Densities of states near the Fermi level in a set of crystals that contain germanium

The table below lists the densities of states near the Fermi level of 17 crystals that contain germanium, as calculated with AM05 in Quantum ESPRESSO. All structures were first relaxed with PBEsol, and the calculations were then performed on them. The column with the mean atomic mass requires no calculation, since it is determined by the formula alone.

```
crystal	DOS within 0.2 eV of the Fermi level (states/eV per atom)	mean atomic mass (u)
HgGe4S5 (I4/mmm)	0.162	65
Si5Ge2C3 (R3m)	0.184	32
Si3Ge4Pb2C (R3m)	0.227	80
Co2Pt2SiGe3 (Pm)	0.230	94
PtGe2 (Pnnm)	0.350	113
Co2Ni2SiGe3 (Pm)	0.379	60
PtGe4 (P4/nbm)	0.396	97
Mo3Ge (Pm-3n)	0.517	90
Ti4Si3Ge (P2/m)	0.519	44
Fe6Ge2B (P-62m)	0.526	55
Ti2SiGe (Pmmm)	0.591	49
Hf3Co3SiGe2 (P-62m)	0.700	98
Cr3Ge (Pm-3n)	0.740	57
Fe6Ge2C (P-62m)	0.769	55
AlFe6Ge2 (P-62m)	0.818	56
Ti3Co3SiGe2 (P-62m)	0.827	55
Nb3Co3SiGe2 (P-62m)	0.847	70
```

For this set, the density of states near the Fermi level and the mean atomic mass appear to be unrelated. The 3 crystals that contain platinum have a mean density of states near the Fermi level of 0.325 states/eV per atom, while the others have one of 0.558 states/eV per atom.